**Films that contain arsenic and their calculated band gap, ionisation energy, mean nearest-neighbour distance and electron affinity**

Listed below are the band gap, ionisation energy, mean nearest-neighbour distance and electron affinity of 9 films that contain arsenic. The numbers come from calculations with r2SCAN as the method and VASP as the code.

| crystal | crystal structure | film | band gap (eV) | ionisation energy (eV) | mean nearest-neighbour distance (Å) | electron affinity (eV) |
|---|---|---|---|---|---|---|
| PdAs2O6(11-20) | P-31m | 7.3 Å | 0.4 | 6.787 | 1.8162 | 6.4 |
| AlIn2As3(100) | I-4m2 | 6.3 Å | 0.6 | 5.224 | 2.5486 | 4.6 |
| Al5AsP4(100) | Imm2 | 5.8 Å | 0.7 | 5.706 | 2.3435 | 5.0 |
| BaAgAs(11-20) | P6_3/mmc | 9.0 Å | 0.7 | 3.425 | 2.8009 | 2.7 |
| Ga2SbAs(11-20) | P3m1 | 6.2 Å | 0.7 | 5.240 | 2.4880 | 4.5 |
| B3AsP2(11-20) | P3m1 | 6.5 Å | 0.8 | 5.807 | 1.9313 | 5.0 |
| Al2In3As3P2(11-20) | R3m | 8.3 Å | 1.6 | 5.514 | 2.4517 | 3.9 |
| Al3Ga2As5(11-20) | R3m | 4.0 Å | 2.1 | 5.749 | 2.3865 | 3.6 |
| In4AsP3(010) | Cm | 4.2 Å | 2.2 | 5.732 | 2.4989 | 3.5 |

No crystal here exceeds BaAgAs(11-20) in mean nearest-neighbour distance, which reaches 2.8009 Å, and none falls below PdAs2O6(11-20), which comes to 1.8162 Å. As a rule, where the mean nearest-neighbour distance is larger, the ionisation energy is lower. The mean nearest-neighbour distance of In4AsP3(010) is larger than that of Al2In3As3P2(11-20), 2.4989 Å compared with 2.4517 Å, and still its ionisation energy is higher: 5.732 eV for In4AsP3(010), 5.514 eV for Al2In3As3P2(11-20).